## Table of volume per atom and density for crystals of space group R-3m that contain oxygen

For 10 crystals of space group R-3m that contain oxygen I ran PBE calculations in the unnamed code to get the volume per atom and density. The values are in the table. The mean atomic mass is not a result of the calculations. It follows from the formula.

\begin{tabular}{lrrr}
\hline
crystal & volume per atom (Å³) & density (g/cm³) & mean atomic mass (u) \\
\hline
Al3O4 & 11.0 & 3.1 & 21 \\
AgO2 & 13.5 & 5.7 & 47 \\
Mg2O & 13.7 & 2.6 & 22 \\
Al3O2 & 14.5 & 2.6 & 23 \\
BiO5 & 14.9 & 5.4 & 48 \\
Ga3O2 & 15.7 & 5.1 & 48 \\
Se2O & 16.4 & 5.9 & 58 \\
Mg2Zn3O & 17.2 & 4.2 & 43 \\
In3O2 & 19.1 & 6.6 & 75 \\
Bi4O & 26.3 & 10.8 & 170 \\
\hline
\end{tabular}

The mean atomic mass and the volume per atom tend to rise together in this table, although a few rows break the pattern. Compare BiO5 and Mg2Zn3O. The mean atomic mass of BiO5 is higher (48 u against 43 u), and still its volume per atom is smaller (14.9 Å³ against 17.2 Å³). The same kind of break shows up for AgO2 and Al3O2. With 47 u, AgO2 has a higher mean atomic mass than Al3O2 with 23 u, but AgO2 ends up with the smaller volume per atom, 13.5 Å³ versus 14.5 Å³. Of all rows, Bi4O shows the largest volume per atom, at 26.3 Å³. The smallest volume per atom belongs to Al3O4, at 11.0 Å³.